## Results for point defects in crystals that contain boron: maximum atomic spin moment, distance to the site's neighbours and substitution energy

Calculated values of maximum atomic spin moment, distance to the site's neighbours and substitution energy are reported here for 8 point defects in crystals that contain boron. All calculations used PBEsol as implemented in VASP 6.6.1.

| crystal | crystal structure | defect | max. spin moment of an atom (μB) | mean distance to neighbours (Å) | substitution energy (eV) |
|---|---|---|---|---|---|
| AlBN2 | P3m1 | Ge-doped, cell of 36 atoms | 0.2 | 1.878 | 4.80 |
| MnMoB2O6 | R-3 | Ta-doped, cell of 40 atoms | 4.4 | 1.995 | -3.13 |
| Al3GaB2N6 | Cm | Sn-doped, cell of 36 atoms | 0.2 | 2.096 | 5.99 |
| MnB2 | P6/mmm | Co-doped, cell of 24 atoms | 2.1 | 2.235 | 1.22 |
| CoCuBC | Amm2 | Al-doped, cell of 32 atoms | 0.4 | 2.242 | 0.05 |
| Co2B | I4/mcm | Al-doped, cell of 24 atoms | 1.0 | 2.248 | 1.79 |
| YCo4B | P6/mmm | Hf-doped, cell of 36 atoms | 1.4 | 3.006 | -0.18 |
| Sr2BBrN2 | R-3m | S-doped, cell of 24 atoms | 0.2 | 3.077 | 2.15 |

Mean maximum atomic spin moment: 0.2 μB for the 3 crystals that contain nitrogen, 1.9 μB for the remaining ones. Where the maximum atomic spin moment is larger, the substitution energy is usually lower. Co-doped MnB2 and Al-doped CoCuBC do not follow this tendency. Co-doped MnB2 has the larger maximum atomic spin moment (2.1 μB against 0.4 μB), but its substitution energy is higher (1.22 eV against 0.05 eV). The defects are neutral, and their energies refer to atoms exchanged with the pure elements.